The following table presents calculated values of the maximum shift of a host atom and outward shift of the neighbours for 8 germanium vacancies. The calculations were performed in SevenNet with SevenNet-l3i5.

```
crystal	crystal structure	defect	max. shift of a host atom (Å)	mean outward shift of neighbours (Å)
Ge	P6_3/mmc	Ge vacancy (site 1 of 2), cell of 31 atoms	0.47	-0.38
SiGe4	Imm2	Ge vacancy (site 3 of 5), cell of 29 atoms	0.43	-0.37
Si3Ge5	Cm	Ge vacancy (site 10 of 10), cell of 31 atoms	0.37	-0.34
MgZnGeO4	Imma	Ge vacancy, cell of 27 atoms	0.35	0.30
SiGe	Pmm2	Ge vacancy (site 4 of 4), cell of 23 atoms	0.33	-0.32
Si3Ge	R3m	Ge vacancy, +1.5% biaxial strain in the (0001) plane, cell of 27 atoms	0.29	-0.28
Si5Ge3	R3m	Ge vacancy (site 3 of 3), cell of 31 atoms	0.28	-0.28
Si3Ge3N8	Pm	Ge vacancy (site 2 of 3), cell of 27 atoms	0.21	0.09
```

Of the crystals in the table, the Ge vacancy in Ge has the largest maximum shift of a host atom (0.47 Å) and the Ge vacancy in Si3Ge3N8 the smallest (0.21 Å). A tendency can be observed for the maximum shift of a host atom to be smaller in crystals whose outward shift of the neighbours is larger, though not without exceptions. The Ge vacancy in MgZnGeO4 departs from this tendency: its outward shift of the neighbours is larger than that of the Ge vacancy in Si5Ge3 (0.30 Å against -0.28 Å), yet its maximum shift of a host atom is larger (0.35 Å against 0.28 Å).